Here we compare 13 films with (101) faces that contain oxygen by their ionisation energy, band gap, electron affinity and mean nearest-neighbour distance. The values are not measured but calculated, with r2SCAN in the unnamed code.

\begin{tabular}{lrrrrrr}
\hline
crystal & crystal structure & film & ionisation energy (eV) & band gap (eV) & electron affinity (eV) & mean nearest-neighbour distance (Å) \\
\hline
MgTaNbO6(101) & P-42\_1m & 8.4 Å & 8.10 & 3.26 & 4.84 & 1.8958 \\
TiO2(101) & I4\_1/amd & 14.0 Å & 7.74 & 2.77 & 4.98 & 1.8727 \\
GeO2(101) & rutile & 7.3 Å & 7.60 & 2.88 & 4.72 & 1.7769 \\
CaWO4(101) & I4\_1/a & 4.7 Å & 7.56 & 5.56 & 2.00 & 1.8525 \\
ZrO2(101) & P4\_2/nmc & 8.8 Å & 7.06 & 4.20 & 2.86 & 2.0648 \\
HfO2(101) & P4\_2/nmc & 5.8 Å & 6.89 & 4.75 & 2.14 & 2.0776 \\
ScVO4(101) & I4\_1/a & 8.8 Å & 6.75 & 3.03 & 3.72 & 1.7726 \\
CaMoO4(101) & I4\_1/a & 14.2 Å & 6.40 & 3.95 & 2.45 & 1.8702 \\
ZrSO(101) & P4/nmm & 9.3 Å & 5.60 & 1.66 & 3.94 & 2.2720 \\
LaNbO4(101) & I4\_1/a & 9.7 Å & 5.52 & 4.57 & 0.95 & 1.9471 \\
Sr3Al2O6(101) & I4/mmm & 7.4 Å & 4.74 & 2.94 & 1.80 & 2.0152 \\
Bi2TeO2(101) & I4/mmm & 7.6 Å & 4.33 & 1.16 & 3.17 & 2.3368 \\
Ba3Lu2O6(101) & I4/mmm & 8.4 Å & 4.23 & 3.08 & 1.15 & 2.2479 \\
\hline
\end{tabular}

On the whole, the ionisation energy is higher where the electron affinity is larger, though the tendency is not without exceptions. An exception is ZrSO(101): its electron affinity is larger than that of CaWO4(101) (3.94 eV against 2.00 eV), yet its ionisation energy is lower (5.60 eV against 7.56 eV). Bi2TeO2(101) and HfO2(101) also run against the tendency. Although the electron affinity of Bi2TeO2(101) is larger (3.17 eV, compared with 2.14 eV for HfO2(101)), its ionisation energy is lower, at 4.33 eV as opposed to 6.89 eV. Of all the crystals listed, TiO2(101) has the largest electron affinity (4.98 eV) and LaNbO4(101) the smallest (0.95 eV).